**Crystals of space group P-3m1 that contain fluorine compared by formation energy, electronic permittivity and maximum zone-centre phonon frequency without LO shift**

The values in the following table, the formation energy, electronic permittivity and maximum zone-centre phonon frequency without LO shift of 8 crystals of space group P-3m1 that contain fluorine, were obtained from PBEsol calculations in Quantum ESPRESSO 7.5.

| crystal | formation energy (eV/atom) | electronic relative permittivity | max. phonon at Γ, no LO shift (cm⁻¹) |
|---|---|---|---|
| K2GeF6 | -2.7786 | 2.11 | 582.4 |
| Cs2TiF6 | -3.3085 | 2.48 | 577.1 |
| Ag2PtF6 | -1.1561 | 4.39 | 547.4 |
| Na2PtF6 | -2.0191 | 2.50 | 590.7 |
| SrCa2F6 | -3.9555 | 2.31 | 392.8 |
| ZnCd2F6 | -2.1573 | 2.90 | 384.0 |
| Cd2HgF6 | -1.9094 | 3.21 | 345.8 |
| MgCd2F6 | -2.5631 | 2.67 | 441.7 |

Of the crystals in the table, Ag2PtF6 has the highest electronic permittivity, at 4.39, while K2GeF6 has the lowest, at 2.11. On the whole, the formation energy is higher where the electronic permittivity is higher, although the rule is not strict. Cs2TiF6 and K2GeF6 provide a counterexample. The electronic permittivity of Cs2TiF6 is higher (2.48 against 2.11), but the formation energy of Cs2TiF6 is lower (-3.3085 eV/atom against -2.7786 eV/atom). For Cs2TiF6 and Na2PtF6, the electronic permittivities nearly agree at 2.48 and 2.50, while the formation energies, -3.3085 eV/atom and -2.0191 eV/atom, are clearly apart.